Computed band gaps for crystals of two elements

This table gives calculated band gaps for 8 crystals of two elements. The calculations used PBEsol and were run in FLEUR. The geometries come from an earlier relaxation with PBE. The chemical formula fixes the mean atomic mass, so this quantity requires no calculation.

```json
[
  {"crystal": "Mo3Si", "structure": "Fm-3m", "mean atomic mass (u)": 78.98, "band gap (eV)": 0.00},
  {"crystal": "ZnAu", "structure": "CsCl type", "mean atomic mass (u)": 131.18, "band gap (eV)": 0.00},
  {"crystal": "NbW", "structure": "I4_1/amd", "mean atomic mass (u)": 138.37, "band gap (eV)": 0.00},
  {"crystal": "BaSi", "structure": "Cmcm", "mean atomic mass (u)": 82.71, "band gap (eV)": 0.00},
  {"crystal": "CrSi2", "structure": "P6_422", "mean atomic mass (u)": 36.06, "band gap (eV)": 0.32},
  {"crystal": "Si5Ge3", "structure": "Pm", "mean atomic mass (u)": 44.79, "band gap (eV)": 0.48},
  {"crystal": "GeO2", "structure": "Pbcn", "mean atomic mass (u)": 34.88, "band gap (eV)": 1.46},
  {"crystal": "AlN", "structure": "zinc blende", "mean atomic mass (u)": 20.49, "band gap (eV)": 3.18}
]
```

A mean band gap of 0.20 eV is found for the 4 crystals that contain silicon, against 1.16 eV for all others in the table. There is a general tendency for the mean atomic mass to be lower when the band gap is larger. Compared with CrSi2, Si5Ge3 has a larger band gap (0.48 eV versus 0.32 eV) but a higher mean atomic mass (44.79 u versus 36.06 u), contrary to the general pattern.

Calculations with PBEsol generally underestimate band gaps compared with measurement.